## A table of densities of states near the Fermi level for crystals that contain silicon

The following table gives 9 crystals that contain silicon together with their densities of states near the Fermi level, as obtained from LAK calculations run in VASP 6.6.1. Before these calculations, the structures had been relaxed with another method, PBE. The mean atomic mass, by contrast, is not a result of the calculations. It can be found from the formula.

| crystal | structure | mean atomic mass (u) | DOS within 0.2 eV of the Fermi level (states/eV per atom) |
|---|---|---|---|
| Si2GeC | P-4m2 | 35.20 | 0.12 |
| Co3PdSi3Ge | Pm | 55.01 | 0.26 |
| Si2Sn3C3 | Amm2 | 56.04 | 0.33 |
| CoPtSi4 | P4/mmm | 61.06 | 0.20 |
| Si5Ge2Pb | R3m | 61.61 | 0.06 |
| LaSi2 | I4_1/amd | 65.03 | 0.44 |
| SiSn | Pmma | 73.40 | 0.08 |
| TaW2Si6 | Fmmm | 79.68 | 0.24 |
| Pd6SiGe2 | P-62m | 90.21 | 0.24 |

LaSi2 stands out with the highest density of states near the Fermi level in the table (0.44 states/eV per atom), while the lowest density of states near the Fermi level belongs to Si5Ge2Pb (0.06 states/eV per atom). There is no obvious tendency connecting mean atomic mass and density of states near the Fermi level in this table, so one cannot be used to guess the other.